**Calculated density of states near the Fermi level and Fermi velocity for crystals of space group P3m1 that contain nitrogen**

This table reports calculated density of states near the Fermi level and Fermi velocity for 7 crystals of space group P3m1 that contain nitrogen. The calculations used r2SCAN in Quantum ESPRESSO 7.5. Geometries were taken from a prior relaxation with PBEsol. Mean atomic masses were determined from the formulas and are not computed results.

| crystal | DOS within 0.2 eV of the Fermi level (states/eV per atom) | mean Fermi velocity (×10⁵ m/s) | mean atomic mass (u) |
|---|---|---|---|
| MgCuNF | 1.110 | 1.26 | 30 |
| TiNbCN | 0.638 | 2.52 | 42 |
| TiRuCN | 0.437 | 3.05 | 44 |
| ZrVCN | 0.391 | 3.63 | 42 |
| TiWN | 0.390 | 5.51 | 82 |
| TiMoN | 0.376 | 5.22 | 53 |
| HfMoN | 0.301 | 5.98 | 96 |

A higher Fermi velocity generally goes with a lower density of states near the Fermi level in this set. TiWN and TiMoN run counter to this trend. The Fermi velocity is 5.51 ×10⁵ m/s for TiWN and 5.22 ×10⁵ m/s for TiMoN, whereas the density of states near the Fermi level is 0.390 states/eV per atom and 0.376 states/eV per atom, so that the density of states near the Fermi level of TiWN is higher despite its higher Fermi velocity. The Fermi velocity of HfMoN, 5.98 ×10⁵ m/s, is the highest Fermi velocity in the set. At the other end lies MgCuNF, with 1.26 ×10⁵ m/s.

These calculations do not settle whether all the crystals considered can be made, and several exist only on paper.